The following 8 films that contain phosphorus were calculated with PBE0@PBE in GPAW, and the table reports their minimum direct gap, ionisation energy and electron affinity. The crystal structures used here had previously been relaxed with PBE.

```
crystal           crystal structure    film  minimum direct gap (eV)  ionisation energy (eV)  electron affinity (eV)
Ga2AsP(11-20)                   R3m   4.0 Å                      3.3                     6.2                    3.03
InP(110)                zinc blende  10.5 Å                      2.3                     5.9                    3.64
AlIn2AsP2(11-20)               P3m1   6.2 Å                      2.2                     6.1                    4.14
Al3As2P(11-20)                 P3m1   4.0 Å                      3.6                     6.6                    3.10
Ga3SbAsP(010)                    Cm   8.2 Å                      2.4                     5.6                    3.32
Al2AsP(010)                      Cm  17.9 Å                      2.8                     6.3                    3.92
AlGaInP3(010)                    Cm   8.0 Å                      3.0                     6.3                    3.44
GaInAsP(11-20)                 P3m1   4.1 Å                      3.3                     6.3                    3.07
```

The electron affinities range from 3.03 eV for Ga2AsP(11-20) to 4.14 eV for AlIn2AsP2(11-20). The electron affinities and minimum direct gaps broadly run against each other: where the electron affinity is larger, the minimum direct gap is mostly smaller. One departure concerns Al3As2P(11-20) and Ga2AsP(11-20). The electron affinity is 3.10 eV for Al3As2P(11-20) and 3.03 eV for Ga2AsP(11-20), while the minimum direct gap is 3.6 eV and 3.3 eV respectively, so the minimum direct gap of Al3As2P(11-20) is larger despite the larger electron affinity.